Volume per atom, density and formation energy for a set of crystals of space group I-42m

Using PBE in GPAW 26.7.0, I worked out the volume per atom, density and formation energy for 18 crystals of space group I-42m, and these calculated values make up the table below. The column for mean atomic mass follows from the formula alone and did not need any calculation.

| crystal | volume per atom (Å³) | density (g/cm³) | mean atomic mass (u) | formation energy (eV/atom) |
|---|---|---|---|---|
| ZnCdHg2Te4 | 34.52 | 6.6 | 136.17 | −0.3258 |
| Li3AsTe4 | 31.07 | 4.0 | 75.77 | −0.4699 |
| CdCu2SnTe4 | 31.00 | 5.8 | 108.58 | −0.2268 |
| In4SbAs2P | 30.18 | 5.2 | 95.23 | −0.2111 |
| Ga3InTe4 | 29.66 | 5.8 | 104.30 | −0.2295 |
| CdAu2GeSe4 | 27.10 | 6.9 | 111.86 | −0.2022 |
| Na3PS4 | 26.36 | 1.8 | 28.52 | −0.8466 |
| GaCd2CuSe4 | 26.04 | 5.4 | 84.25 | −0.5401 |
| MnGa2Se4 | 25.51 | 4.7 | 72.90 | −0.5504 |
| BaZrAl2Se6 | 23.85 | 5.3 | 75.63 | −0.9618 |
| Al4As3P | 22.88 | 3.3 | 45.46 | −0.5201 |
| Mg2GaCuS4 | 21.23 | 3.0 | 38.76 | −0.9938 |
| Li4TiS4 | 20.89 | 1.8 | 22.65 | −1.3453 |
| Li2TiCu2S4 | 18.56 | 3.2 | 35.23 | −0.9255 |
| SrCaTa2O6 | 13.06 | 7.4 | 58.56 | −2.8039 |
| NaLaTi2O6 | 11.79 | 5.0 | 35.36 | −3.0010 |
| Ta3GeO8 | 11.52 | 8.9 | 61.96 | −2.2588 |
| KScTi2O6 | 11.28 | 4.1 | 27.58 | −2.8380 |

The formation energy ranges from −3.0010 eV/atom for NaLaTi2O6 up to −0.2022 eV/atom for CdAu2GeSe4. On the whole, crystals with a higher formation energy also have a larger volume per atom, although the pattern is not perfect.

CdAu2GeSe4 goes against this. Its formation energy is higher than that of ZnCdHg2Te4 (−0.2022 eV/atom against −0.3258 eV/atom), yet its volume per atom is smaller (27.10 Å³ against 34.52 Å³). Likewise, Al4As3P has a higher formation energy than Na3PS4 (−0.5201 eV/atom and −0.8466 eV/atom respectively), but the volume per atom of Al4As3P is smaller, with 22.88 Å³ against 26.36 Å³. If the table is split into the 4 crystals that contain oxygen and the remainder, the mean formation energy is −2.7254 eV/atom for the first group and −0.5964 eV/atom for the second. PBE usually gives volumes slightly larger than measured ones, and so densities that are slightly too low.